# Comparing volume per atom and density across crystals that contain tin

In this section we compare 21 crystals that contain tin. With PBE in VASP, we calculate their volume per atom and density, which the table lists. The column for mean atomic mass needs no calculation, since the formula alone determines it. With PBE, calculated volumes usually exceed measured ones slightly, so the densities fall slightly short.

```
crystal     structure  mean atomic mass (u)  volume per atom (Å³)  density (g/cm³)
Ta2Sn     cubic Laves                   160                  20.7             12.9
WSn            P4/nmm                   151                  21.8             11.5
WSn         NiAs type                   151                  22.1             11.3
Sn2Sb3Te         P4mm                   122                  29.4              6.9
Sn3Te          P4/mmm                   121                  28.5              7.1
Sn3Te2O          R-3m                   105                  25.4              6.8
SnPb2O3         P-4m2                    97                  18.9              8.5
SnAs2             R3m                    90                  24.3              6.1
Sn3H            P-6m2                    89                  21.9              6.8
Ge2Sn            Fmmm                    88                  22.3              6.6
CaSn2Se3       I4/mmm                    86                  27.6              5.2
SnCl             Pmmm                    77                  28.1              4.5
NbFe3Sn         Pm-3m                    76                  20.2              6.2
Ga2SnO         P4/mmm                    69                  17.4              6.5
GeSn2O3        P6/mmm                    60                  16.0              6.2
MnSnS4          F-43m                    50                  19.3              4.3
Si4Sn            Cmmm                    46                  20.7              3.7
SnO3            Im-3m                    42                  10.8              6.4
SnH2            F-43m                    40                  11.8              5.6
Be5Sn           P-6m2                    27                  12.8              3.6
SnH5            P-6m2                    21                   9.8              3.5
```

The volume per atom ranges from 9.8 Å³ for SnH5 up to 29.4 Å³ for Sn2Sb3Te. As a rule, the table shows a higher mean atomic mass for crystals whose volume per atom is larger.

The trend breaks for SnCl and Ta2Sn. Although the volume per atom of SnCl is larger (28.1 Å³, compared with 20.7 Å³ for Ta2Sn), the mean atomic mass of SnCl is lower (77 u, compared with 160 u). CaSn2Se3 and WSn (P4/nmm) also break the trend. The volume per atom of CaSn2Se3 is larger (27.6 Å³ versus 21.8 Å³), yet CaSn2Se3 has a lower mean atomic mass, 86 u against 151 u. The mean volume per atom is 27.8 Å³ for the 3 crystals that contain tellurium, compared with 19.2 Å³ for the rest of the table.